Single layers that contain oxygen and their minimum direct gap, effective hole mass and effective electron mass

What we had here were 7 single layers that contain oxygen, and for each of them we calculated the minimum direct gap, effective hole mass and effective electron mass with rVV10, using the unnamed plane-wave code.

```
crystal  minimum direct gap (eV)  hole mass (mₑ)  electron mass (mₑ)
WMoO6                       2.19            1.22                0.53
Tl2O                        0.96            0.24                0.14
SnPb5O6                     2.23            6.33                0.49
Sn2O3                       2.10            1.13                0.85
MoO3                        2.62            1.22                0.66
ZnPbO2                      2.96            0.56                0.44
V2MoO8                      1.69            6.60                0.99
```

Of all the crystals, V2MoO8 had the largest effective electron mass, 0.99 mₑ, and Tl2O had the smallest effective electron mass, 0.14 mₑ. On the whole, effective electron mass and effective hole mass moved together here. Where the effective electron mass was larger, the effective hole mass was mostly larger. One exception was Sn2O3 against SnPb5O6. Sn2O3 had the larger effective electron mass (0.85 mₑ against 0.49 mₑ), yet its effective hole mass was smaller, 1.13 mₑ against 6.33 mₑ. The 3 crystals that contain molybdenum had a mean effective electron mass of 0.73 mₑ, compared with 0.48 mₑ for the others.